Shear modulus and minimum optical phonon frequency of crystals that contain iron: calculated values

Listed below are 7 crystals that contain iron together with their shear modulus and minimum optical phonon frequency. These quantities were computed with PET-OMat-S, and the calculations were run in UPET.

| crystal | shear modulus (GPa) | min. optical phonon at Γ (cm⁻¹) |
|---|---|---|
| VFeSi (half-Heusler) | 69 | 252.58 |
| Fe5CoB6 (Amm2) | 147 | 161.52 |
| AlFeCo2 (P4/mmm) | 99 | 157.10 |
| MnFeCoPd (Pmmm) | 59 | 115.19 |
| MnAl2FeSn2 (P-4m2) | 42 | 91.11 |
| NaFe2Sb2 (I4/mmm) | 11 | 68.82 |
| Fe2SbAs (Amm2) | 52 | 46.05 |

The highest minimum optical phonon frequency in the table belongs to VFeSi, with 252.58 cm⁻¹. The lowest minimum optical phonon frequency is that of Fe2SbAs, with 46.05 cm⁻¹. The shear modulus and the minimum optical phonon frequency vary largely in the same direction: a higher shear modulus usually coincides with a higher minimum optical phonon frequency. Fe5CoB6 and VFeSi do not follow the tendency. The shear modulus is 147 GPa for Fe5CoB6 and 69 GPa for VFeSi, so higher for Fe5CoB6, while the minimum optical phonon frequency of Fe5CoB6 (161.52 cm⁻¹) is lower than that of VFeSi (252.58 cm⁻¹).